For 8 crystals of two elements, the table gives the mean nearest-neighbour distance, minimum direct gap and minimum optical phonon frequency as calculated with r2SCAN in VASP 6.6.1.

```json
[
  {"crystal": "K3Sb (P6_3/mmc)", "mean nearest-neighbour distance (Å)": 3.5447, "minimum direct gap (eV)": 0.825, "min. optical phonon at Γ (cm⁻¹)": 39.3},
  {"crystal": "PbTe (NiAs type)", "mean nearest-neighbour distance (Å)": 3.2883, "minimum direct gap (eV)": 0.481, "min. optical phonon at Γ (cm⁻¹)": -28.0},
  {"crystal": "Si3Ge (Pmc2_1)", "mean nearest-neighbour distance (Å)": 2.3609, "minimum direct gap (eV)": 0.613, "min. optical phonon at Γ (cm⁻¹)": 79.0},
  {"crystal": "Ag2S (Pn-3m)", "mean nearest-neighbour distance (Å)": 2.3319, "minimum direct gap (eV)": 1.916, "min. optical phonon at Γ (cm⁻¹)": 11.3},
  {"crystal": "HfO2 (I4_1/amd)", "mean nearest-neighbour distance (Å)": 2.0505, "minimum direct gap (eV)": 5.311, "min. optical phonon at Γ (cm⁻¹)": 120.6},
  {"crystal": "ZrO2 (Pbcn)", "mean nearest-neighbour distance (Å)": 2.0465, "minimum direct gap (eV)": 4.845, "min. optical phonon at Γ (cm⁻¹)": 124.1},
  {"crystal": "SiC2 (P3m1)", "mean nearest-neighbour distance (Å)": 1.7202, "minimum direct gap (eV)": 3.206, "min. optical phonon at Γ (cm⁻¹)": 238.7},
  {"crystal": "SiC7 (P-43m)", "mean nearest-neighbour distance (Å)": 1.6295, "minimum direct gap (eV)": 3.208, "min. optical phonon at Γ (cm⁻¹)": 543.5}
]
```

Crystals with a larger mean nearest-neighbour distance mostly have a lower minimum optical phonon frequency. The tendency fails for K3Sb against PbTe: the mean nearest-neighbour distance of K3Sb is larger (3.5447 Å versus 3.2883 Å), and still its minimum optical phonon frequency is higher (39.3 cm⁻¹ versus -28.0 cm⁻¹).

When the table shows a frequency below zero, it reports an imaginary mode. That mode signals that the structure is not stable as it stands.